# Calculated change in volume per atom, maximum atomic spin moment, density of states near the Fermi level and distance to the site's neighbours of point defects in crystals that contain manganese

This section turns to 6 point defects in crystals that contain manganese, whose change in volume per atom, maximum atomic spin moment, density of states near the Fermi level and distance to the site's neighbours were computed with HSE06 as implemented in the unnamed code and are listed in the table that follows.

```
crystal  crystal structure                      defect  change in volume (%)  max. spin moment of an atom (μB)  DOS within 0.4 eV of the Fermi level (states/eV per atom)  mean distance to neighbours (Å)
MnNi3           Cu3Au type  Fe-doped, cell of 32 atoms                   1.0                               4.0                                                      0.309                           2.5617
MnB2                P6/mmm   S-doped, cell of 24 atoms                  12.3                               4.0                                                      0.201                           1.9088
MnRu2Sb            Heusler  Co-doped, cell of 32 atoms                  -0.4                               4.1                                                      0.367                           2.6678
MnFe2O4             spinel  Pt-doped, cell of 28 atoms                   0.8                               4.3                                                      0.013                           2.0115
MnPt3           Cu3Au type                      25% Co                  -0.5                               4.4                                                      0.562                           2.7564
MnPd             CsCl type  Fe-doped, cell of 32 atoms                  -0.5                               4.5                                                      0.411                           2.6819
```

Of all the crystals listed, MnPt3 with 25% Co shows the highest density of states near the Fermi level (0.562 states/eV per atom), while the lowest density of states near the Fermi level belongs to Pt-doped MnFe2O4 (0.013 states/eV per atom). There is a general tendency for the distance to the site's neighbours to increase along with the density of states near the Fermi level: a higher density of states near the Fermi level usually goes together with a larger distance to the site's neighbours. S-doped MnB2 runs against this tendency: its density of states near the Fermi level of 0.201 states/eV per atom is higher than that of Pt-doped MnFe2O4 (0.013 states/eV per atom), yet its distance to the site's neighbours, 1.9088 Å, is smaller than the 2.0115 Å found for Pt-doped MnFe2O4.